Calculated band gaps for crystals that contain calcium

For this table we calculated the band gaps of 17 crystals that contain calcium, using HSE06@PBE as implemented in GPAW. Before these calculations, the crystal structures had been relaxed with PBE. No calculation was needed for the mean atomic mass, because it is set by the formula of each crystal.

```
crystal       structure  band gap (eV)  mean atomic mass (u)
Ba3CaF8           Pm-3m            8.0                    50
SrCaCl4            R-3m            6.4                    45
Ba3CaCl8          Pm-3m            6.0                    61
CaAl4O7            C2/c            5.7                    22
CaO           rock salt            5.6                    28
Ba2CaHf3O9         Amm2            5.4                    66
CaH2               Pnma            4.2                    14
CaLu2S4          spinel            3.7                    74
CaMgH4           P2_1/m            3.4                    11
Na3CaYSe4         P-43m            3.3                    57
BaCaSeO          P4/mmm            3.3                    68
Ca3BAsO3       P6_3/mmc            2.9                    32
CaZn5O6            P31m            2.9                    39
Ca2TeSe            R-3m            2.5                    72
SrCaSnPbO6           Cm            2.0                    55
SrCaSi             Pnma            0.9                    52
SrCa3LiGaAs4         Cm            0.7                    58
```

Among the crystals in the table, Ba3CaF8 has the largest band gap at 8.0 eV, and SrCa3LiGaAs4 has the smallest at 0.7 eV. Knowing the mean atomic mass of a crystal here tells you little about its band gap. The mean band gap is 5.7 eV for the 4 crystals that contain barium and 3.4 eV for all the others.